For 9 crystals that contain silicon, the table shows mean nearest-neighbour distance, shear modulus, bulk modulus and formation energy. These are results of PET-OMat-S calculations run in UPET.

```
crystal            mean nearest-neighbour distance (Å)  shear modulus (GPa)  bulk modulus (GPa)  formation energy (eV/atom)
Pd6Si2Ge (P-6)                                   2.509                   49               165.3                     -0.6522
Pd3Pt3Si2Ge (Pm)                                 2.487                   51               181.5                     -0.6277
HfNbSiGe (P2_1/m)                                2.591                   72               148.2                     -0.5862
Pt5IrSi5Ge (Pm)                                  2.445                   60               175.2                     -0.5612
GaCuSiSe4 (Ama2)                                 2.338                   20                35.1                     -0.4050
Ta2Mo8Si3Ge3 (C2)                                2.552                  101               210.4                     -0.2597
FeCuSi4 (R-3m)                                   2.310                   39               134.8                     -0.1188
Si5Ge10Sn (Imm2)                                 2.445                   45                61.7                      0.0447
Si3SnC4 (Amm2)                                   1.927                  140               178.2                      0.1038
```

Crystals with a larger mean nearest-neighbour distance mostly have a lower formation energy. One exception: HfNbSiGe has a larger mean nearest-neighbour distance than Pd6Si2Ge, 2.591 Å against 2.509 Å, but a higher formation energy, -0.5862 eV/atom against -0.6522 eV/atom. A further exception is Ta2Mo8Si3Ge3 against Pd3Pt3Si2Ge. Its mean nearest-neighbour distance is larger, 2.552 Å to 2.487 Å, but its formation energy, -0.2597 eV/atom, is higher than the -0.6277 eV/atom of Pd3Pt3Si2Ge. Among the crystals, the 6 that contain germanium average -0.4404 eV/atom in formation energy. The others average -0.1400 eV/atom. The lowest formation energy is that of Pd6Si2Ge, -0.6522 eV/atom. The highest is that of Si3SnC4, 0.1038 eV/atom.